For 8 crystals of space group P2/m, the mean nearest-neighbour distance and Young's modulus given in the table were obtained from PBE+D3(BJ) calculations performed with the unnamed code.

```
crystal    mean nearest-neighbour distance (Å)  Young's modulus (GPa)
TaBiBr8                                  2.585                   19.6
TaAsBr8                                  2.518                   23.5
ZrSnSe4                                  2.697                   44.2
HfPtSe2S2                                2.491                   54.9
NbSnS4                                   2.494                   64.3
HfTiSe2S2                                2.498                   68.6
ZrHf2TiS8                                2.497                   70.2
WSnS4                                    2.437                   72.0
```

Among the crystals in the table, ZrSnSe4 has the largest mean nearest-neighbour distance (2.697 Å), whereas WSnS4 has the smallest (2.437 Å). In general, a larger mean nearest-neighbour distance goes along with a lower Young's modulus in this set. Not all pairs follow the trend. For HfTiSe2S2, the mean nearest-neighbour distance is larger than for HfPtSe2S2 (2.498 Å against 2.491 Å), while the Young's modulus of HfTiSe2S2 (68.6 GPa) is higher than that of HfPtSe2S2 (54.9 GPa).